The calculations used PBEsol in VASP and cover 6 crystals of space group P4/mmm. For each, the table gives the mean nearest-neighbour distance, extinction coefficient at 193 nm and maximum atomic spin moment.

| crystal | mean nearest-neighbour distance (Å) | extinction coefficient at 193 nm | max. spin moment of an atom (μB) |
|---|---|---|---|
| CoNi6Sn | 2.47 | 2.1 | 1.7 |
| MnNi6Sn | 2.49 | 2.0 | 3.1 |
| AgRu | 2.62 | 1.8 | 0.0 |
| NiAg | 2.66 | 1.4 | 0.3 |
| CoAg | 2.64 | 1.5 | 1.8 |
| Ni6PtSn | 2.55 | 2.0 | 0.7 |

The mean nearest-neighbour distance mostly decreases as the extinction coefficient at 193 nm increases, so a higher extinction coefficient at 193 nm usually means a smaller mean nearest-neighbour distance. A mean extinction coefficient at 193 nm of 2.0 is found for the 3 crystals that contain tin, while the other crystals average 1.6.